Distance to the site's neighbours and change in volume per atom of point defects in crystals that contain sulfur

All values of distance to the site's neighbours and change in volume per atom in this table come from rVV10 calculations performed with the unnamed code on 11 point defects in crystals that contain sulfur.

```
crystal     crystal structure                      defect  mean distance to neighbours (Å)  change in volume (%)
GaInSeS                 P-6m2                      25% Pb                             2.93                   3.0
Sb2AsS2                  C2/m  Te-doped, cell of 30 atoms                             2.84                   2.4
HfPtSn2S8                P3m1  Br-doped, cell of 36 atoms                             2.92                   1.5
Mo2TeSeS2                P3m1  Bi-doped, cell of 36 atoms                             2.91                   1.2
CrMo3Se4S4               P3m1  Ta-doped, cell of 36 atoms                             2.48                   0.3
PdGeS3                   C2/m                    16.7% Pt                             2.37                   0.2
ReWTeS3                P2_1/m  Cl-doped, cell of 24 atoms                             2.83                  -0.1
NbWSeS3                    Cm  Br-doped, cell of 24 atoms                             2.67                  -0.2
Ge2SeS                 P2_1/m  Al-doped, cell of 32 atoms                             2.43                  -0.6
TaWMoS6                  P3m1   N-doped, cell of 36 atoms                             2.04                  -0.8
HfS2                CdI2 type  Ni-doped, cell of 27 atoms                             2.38                  -1.8
```

The smallest distance to the site's neighbours is found for N-doped TaWMoS6 (2.04 Å), the largest distance to the site's neighbours for GaInSeS with 25% Pb (2.93 Å). Crystals with a larger change in volume per atom tend to have a larger distance to the site's neighbours as well. One deviation concerns Ta-doped CrMo3Se4S4 and Cl-doped ReWTeS3, where the change in volume per atom is larger for Ta-doped CrMo3Se4S4 (0.3 %, compared with -0.1 % for Cl-doped ReWTeS3) but the distance to the site's neighbours of Ta-doped CrMo3Se4S4 (2.48 Å) is smaller than that of Cl-doped ReWTeS3 (2.83 Å).